Computed net spin moment per atom and density of states near the Fermi level for a set of crystals of space group P-6m2

For 8 crystals of space group P-6m2 I computed the net spin moment per atom and density of states near the Fermi level with LDA in VASP 6.6.1. The table gives the results. All structures come from an earlier relaxation with PBE. The mean atomic mass is not a calculated result but follows from the formula.

```
crystal      mean atomic mass (u)  net moment per atom (μB)  DOS within 0.2 eV of the Fermi level (states/eV per atom)
Sc2Mn2N3Cl3                 34.82                       0.7                                                        0.2
Sc2CuPbO6                   45.67                       0.0                                                        0.3
Nb3CrC2N2                   47.84                       0.2                                                        0.6
Mn3Al3IrSn                  69.59                       0.6                                                        0.7
CoCu3                       62.39                       0.4                                                        0.7
ScV2IN2                     50.29                       0.0                                                        0.8
CoAg3                       95.64                       0.4                                                        0.9
Ru4SiGe                     84.17                       0.0                                                        1.5
```

Of all entries, Ru4SiGe shows the highest density of states near the Fermi level, at 1.5 states/eV per atom, while the lowest density of states near the Fermi level belongs to Sc2Mn2N3Cl3, at 0.2 states/eV per atom. The density of states near the Fermi level and the mean atomic mass tend to go together: a higher density of states near the Fermi level mostly comes with a higher mean atomic mass. ScV2IN2 and Mn3Al3IrSn go against this. ScV2IN2 has the higher density of states near the Fermi level of the two (0.8 states/eV per atom against 0.7 states/eV per atom), but its mean atomic mass of 50.29 u is lower than the 69.59 u of Mn3Al3IrSn.